This table brings together 13 crystals of space group P2/m that contain oxygen and reports their lattice parameter a and density, which we compute with CHGNet 0.3.0 in the chgnet package.

```
crystal     a (Å)  density (g/cm³)
TaNbO5       5.82            4.576
Na2TiNiO4    5.28            4.163
Li4CrFe3O8   5.16            4.134
Zr2HfTiO8    4.85            5.950
HfTiMo2O8    4.76            6.313
Zr3SiO8      4.75            4.994
HfTi3O8      4.69            5.575
Zr2SiGeO8    4.67            5.158
SiSn3O8      4.66            6.233
TiV3O8       4.56            4.369
SiGe3O8      4.41            5.569
Si3SnO8      4.33            5.065
Si3GeO8      4.28            4.661
```

The density and the lattice parameter a show no clear relation in this table. With almost equal density (4.576 g/cm³ for TaNbO5, 4.661 g/cm³ for Si3GeO8), the two crystals still reach quite different values of lattice parameter a, 5.82 Å and 4.28 Å. Of the crystals in the table, 6 contain silicon. Their mean lattice parameter a is 4.52 Å, against 5.02 Å for the remainder.